## Single layers: mean nearest-neighbour distance and ionisation energy

Each row is one of 13 single layers. The columns give mean nearest-neighbour distance and ionisation energy. Every value was calculated with rVV10, using VASP.

| crystal | mean nearest-neighbour distance (Å) | ionisation energy (eV) |
|---|---|---|
| BN | 1.4523 | 5.8 |
| Sc2CCl2 | 2.4511 | 6.1 |
| HfS2 | 2.5680 | 6.5 |
| Bi2Te3 | 3.1526 | 5.5 |
| MoTe2 | 2.7679 | 5.0 |
| WTe2 | 2.7725 | 4.8 |
| GeBi2Te4 | 3.0706 | 5.4 |
| Hf4SeS7 | 2.5750 | 6.4 |
| NbIBrO | 2.3255 | 5.5 |
| CdNiCl4 | 2.4826 | 7.2 |
| Zr2SeS3 | 2.6050 | 6.2 |
| SiS | 2.1766 | 5.1 |
| WS2 | 2.4424 | 5.8 |

The ionisation energy spans from 4.8 eV for WTe2 to 7.2 eV for CdNiCl4. The mean nearest-neighbour distance and the ionisation energy show no clear relation in this table. The 4 crystals that contain tellurium have a mean ionisation energy of 5.2 eV. The others average 6.1 eV.